### Computed effective hole mass and mean nearest-neighbour distance for a set of crystals of three elements

For 20 crystals of three elements, the effective hole mass and mean nearest-neighbour distance were calculated with r2SCAN in the unnamed code. The values are given below.

```
crystal   structure  hole mass (mₑ)  mean nearest-neighbour distance (Å)
Ga6As5P        P3m1            0.17                                2.427
MgZn2Te3       Imm2            0.30                                2.671
ZnCdSe2        P3m1            0.32                                2.506
Cd6SeS5          Cm            0.33                                2.552
Al5SbAs4       Imm2            0.34                                2.478
Y2AlN3         Immm            0.44                                2.231
Zn3PbTe4     P6_3mc            0.58                                2.719
AlAuS2     P6_3/mmc            0.63                                2.327
La2Ti2O7      Fd-3m            0.67                                2.063
ZnPbSe2      Pmn2_1            0.71                                2.542
Zr2TiO6       P-3m1            0.73                                2.114
Sc2GeTe       I-42d            0.93                                2.685
BaNb2O6       P-31m            1.14                                2.070
Si3GeO8        Immm            1.27                                1.773
Li3PS4        I-42m            1.38                                2.201
SiC3O8           C2            1.79                                1.385
ScCoO3         R-3c            1.87                                1.916
Mg2V2O7        C2/m            2.25                                1.773
Si3GeO8          C2            2.40                                1.625
MgAs2O6        C2/m            2.85                                1.719
```

Effective hole mass: maximum for MgAs2O6 (2.85 mₑ), minimum for Ga6As5P (0.17 mₑ). A tendency is seen for the mean nearest-neighbour distance to be smaller in crystals whose effective hole mass is larger.

An exception is Zn3PbTe4: its effective hole mass is larger than that of Ga6As5P (0.58 mₑ against 0.17 mₑ), yet its mean nearest-neighbour distance is larger (2.719 Å against 2.427 Å). A further exception is found for Sc2GeTe and Y2AlN3: Sc2GeTe has the larger effective hole mass (0.93 mₑ against 0.44 mₑ), yet its mean nearest-neighbour distance is larger than that of Y2AlN3 (2.685 Å against 2.231 Å). Averaged over the 9 crystals that contain oxygen, the effective hole mass is 1.66 mₑ. Over the remaining crystals it is 0.56 mₑ.